# Calculated change in volume per atom and distance to the site's neighbours of point defects in crystals that contain niobium

For 7 point defects in crystals that contain niobium, the table gives change in volume per atom and distance to the site's neighbours as calculated with PET-OMat-S in UPET.

\begin{tabular}{lrrrr}
\hline
crystal & crystal structure & defect & change in volume (\%) & mean distance to neighbours (Å) \\
\hline
NbIr3 & Cu3Au type & 4.17\% Co & -0.7 & 2.747 \\
Hf5Nb3C8 & P4/mmm & 12.5\% P & 5.8 & 2.425 \\
TaNbCN & P3m1 & S-doped, cell of 36 atoms & 1.9 & 2.373 \\
Nb2CN & P3m1 & 5.56\% Ta & -0.1 & 2.217 \\
Ba2ZrNbO6 & Fm-3m & Fe-doped, cell of 40 atoms & 0.1 & 2.169 \\
Y2Nb2SeSN4 & P-6m2 & 8.33\% C & 0.5 & 2.163 \\
KNbO3 & Amm2 & 16.7\% W, −1\% biaxial strain in the (100) plane & -0.3 & 1.956 \\
\hline
\end{tabular}

The change in volume per atom is largest for Hf5Nb3C8 with 12.5% P and smallest for NbIr3 with 4.17% Co, at 5.8 % and -0.7 %. Across this table, distance to the site's neighbours and change in volume per atom are not clearly related. Averaged over the 3 crystals that contain carbon, the change in volume per atom is 2.5 %, against -0.1 % for the others.